### The formation energy and volume per atom of crystals that contain oxygen

The table below lists the formation energy and volume per atom of 19 crystals that contain oxygen. All values were calculated with MACE-MPA-0 in MACE.

| crystal | formation energy (eV/atom) | volume per atom (Å³) |
|---|---|---|
| CO2 (P3_121) | −0.91 | 7.4 |
| ZnHgO2 (Cmmm) | −0.91 | 16.0 |
| IrO2 (rutile) | −0.94 | 11.1 |
| Ti4In2NO (P-3m1) | −1.25 | 14.5 |
| CdCuSn2O6 (R3) | −1.39 | 12.6 |
| MgGeO3 (Pnma) | −2.18 | 9.5 |
| Cu2SeO5 (C2/m) | −0.71 | 13.4 |
| MgSc2GeO6 (P4/mmm) | −2.35 | 10.5 |
| Zn2Al3GaO8 (Cm) | −2.41 | 10.4 |
| SrEu2IrO6 (Fm-3m) | −2.09 | 15.3 |
| Li2CuO2 (Immm) | −1.48 | 10.2 |
| La2GaInO6 (R-3) | −2.73 | 13.2 |
| ScAl2InO6 (I-42m) | −2.73 | 9.9 |
| YTi2AuO6 (Pmn2_1) | −2.72 | 12.2 |
| YSc2BiO6 (P-3m1) | −3.07 | 14.4 |
| Mg3TeO6 (R-3) | −2.30 | 11.4 |
| LiAlIr4O8 (F-43m) | −1.11 | 11.1 |
| ZrHf2GeO8 (P-4m2) | −3.03 | 11.2 |
| La3Y3Nb2O14 (C2) | −3.44 | 14.4 |

The values in the table do not show any clear tendency linking the volume per atom with the formation energy. Among the crystals, 3 contain yttrium. Their mean formation energy is −3.08 eV/atom, compared with −1.78 eV/atom for the remaining ones. These results do not tell whether every crystal listed can actually be made. Some are known only from calculations.